For 20 films that contain aluminium, the electron affinity, ionisation energy and band gap below were calculated with PBEsol in ABINIT.

```
crystal,crystal structure,film,electron affinity (eV),ionisation energy (eV),band gap (eV)
ScAl3O6(0001),–,"9 Å, Sc at the surface",1.03,2.977,2.0
Al2O3(0001),–,"9 Å, Al at the surface",1.82,6.689,4.9
AlN(001),rock salt,4.0 Å,1.99,5.032,3.0
Al3InO6(0001),–,"9 Å, In at the surface",2.50,4.574,2.1
LiAlO2(11-20),R-3m,4.2 Å,2.76,5.260,2.5
AlBN2(010),Cm,8.2 Å,2.78,4.819,2.0
AlHO2(010),Pnma,5.7 Å,2.82,7.239,4.4
AlPO4(100),I-4,5.1 Å,3.10,8.479,5.4
AlH3(010),Pnnm,11.0 Å,3.46,6.193,2.7
LiAlS2(11-20),P3m1,5.6 Å,3.50,6.345,2.8
GaAlN2(11-20),P3m1,7.9 Å,3.60,5.764,2.2
AlB2Sb2As(11-20),P3m1,3.8 Å,4.11,5.129,1.0
Al2GaAs3(100),I-4m2,8.0 Å,4.25,5.255,1.0
AlGa5P6(010),Cm,11.5 Å,4.41,5.402,1.0
Al2AsP(11-20),R3m,7.9 Å,4.41,5.571,1.2
Al2GaP3(010),Imm2,17.4 Å,4.50,5.539,1.0
Al6SbAsP4(010),Cm,17.9 Å,4.58,5.093,0.5
AlP(110),zinc blende,11.6 Å,4.60,5.731,1.1
AlBP2(11-20),R3m,8.8 Å,4.72,5.107,0.4
AlGaO3(11-20),R3c,4.9 Å,4.80,6.846,2.0
```

- AlPO4(100) has the largest band gap in the table, 5.4 eV. AlBP2(11-20) has the smallest band gap, 0.4 eV.
- Where the band gap is larger, the electron affinity tends to be smaller.
- An exception: AlPO4(100) has a larger band gap than ScAl3O6(0001) (5.4 eV against 2.0 eV), and still its electron affinity of 3.10 eV is larger than that of ScAl3O6(0001), 1.03 eV.
- Likewise, AlGaO3(11-20) has a larger band gap than AlB2Sb2As(11-20), 2.0 eV compared with 1.0 eV, and still its electron affinity is larger, 4.80 eV compared with 4.11 eV.
- The 7 crystals that contain oxygen have a mean band gap of 3.3 eV, the others one of 1.5 eV.